The unnamed code was used with r2SCAN to calculate density, minimum direct gap, mean nearest-neighbour distance and lattice parameter c. The calculations cover 6 crystals of space group Pc that contain oxygen. The table below gives the results.

| crystal | density (g/cm³) | minimum direct gap (eV) | mean nearest-neighbour distance (Å) | c (Å) |
|---|---|---|---|---|
| TaAsP4O10 | 3.90 | 2.239 | 1.642 | 6.5509 |
| TaSbP4O10 | 4.17 | 2.069 | 1.655 | 6.6967 |
| TaBiP4O10 | 4.74 | 1.657 | 1.668 | 6.6850 |
| ZrSnO4 | 6.41 | 3.853 | 2.030 | 5.4892 |
| TaAlO4 | 7.73 | 3.867 | 1.865 | 5.1932 |
| LuTaO4 | 9.60 | 4.191 | 1.952 | 5.5457 |

Sorting by density gives a rough picture of the minimum direct gap. Crystals with a higher density mostly also have a larger minimum direct gap. TaBiP4O10 and TaAsP4O10 are an example of an exception. Although the density of TaBiP4O10 is higher, at 4.74 g/cm³ against 3.90 g/cm³, its minimum direct gap is smaller, at 1.657 eV against 2.239 eV. Calculations of this kind do not establish that a crystal can be made. Some of the crystals here exist only on paper.